Computed maximum gap near the Fermi level, change in volume per atom and distance to the site's neighbours of silver-doped crystals

Calculated maximum gap near the Fermi level, change in volume per atom and distance to the site's neighbours of 13 silver-doped crystals are collected in the table. All values were obtained with r2SCAN+D3(BJ) in the unnamed code.

```
crystal      crystal structure                      defect  max. gap near the Fermi level (eV)  change in volume (%)  mean distance to neighbours (Å)
Sb2Te3                    R-3m  Ag-doped, cell of 35 atoms                                 0.5                  -2.1                            3.024
Cd3Cu2Sn3O8                 C2  Ag-doped, cell of 32 atoms                                 0.4                   1.0                            2.756
In2S3                     R-3c  Ag-doped, cell of 40 atoms                                 0.5                  -0.4                            2.594
GaSe                     P-6m2  Ag-doped, cell of 32 atoms                                 0.8                  -0.5                            2.521
CdCu2SiS4               Pmn2_1  Ag-doped, cell of 32 atoms                                 1.7                  -0.4                            2.519
MgGeP2                   I-42d  Ag-doped, cell of 40 atoms                                 1.2                  -0.5                            2.482
ZnGa2S4                  P-42m  Ag-doped, cell of 28 atoms                                 2.2                   1.7                            2.461
CuBS2                    I-42d  Ag-doped, cell of 40 atoms                                 1.9                   1.5                            2.415
ZrO2                    Pca2_1  Ag-doped, cell of 24 atoms                                 3.0                   0.0                            2.235
ZnWO4                     P2/c  Ag-doped, cell of 24 atoms                                 1.8                   3.5                            2.211
GaN                zinc blende  Ag-doped, cell of 32 atoms                                 1.3                   1.9                            2.170
Al2O3                     R-3c  Ag-doped, cell of 70 atoms                                 4.7                   1.6                            2.097
TiO2                  I4_1/amd  Ag-doped, cell of 30 atoms                                 1.2                   2.0                            2.037
```

Where the maximum gap near the Fermi level is larger, the distance to the site's neighbours is usually smaller. Compared with Ag-doped TiO2, Ag-doped ZnGa2S4 has a larger maximum gap near the Fermi level (2.2 eV against 1.2 eV) but a larger distance to the site's neighbours (2.461 Å against 2.037 Å), contrary to the trend. Ag-doped Al2O3 has the largest maximum gap near the Fermi level in the table, and Ag-doped Cd3Cu2Sn3O8 has the smallest maximum gap near the Fermi level.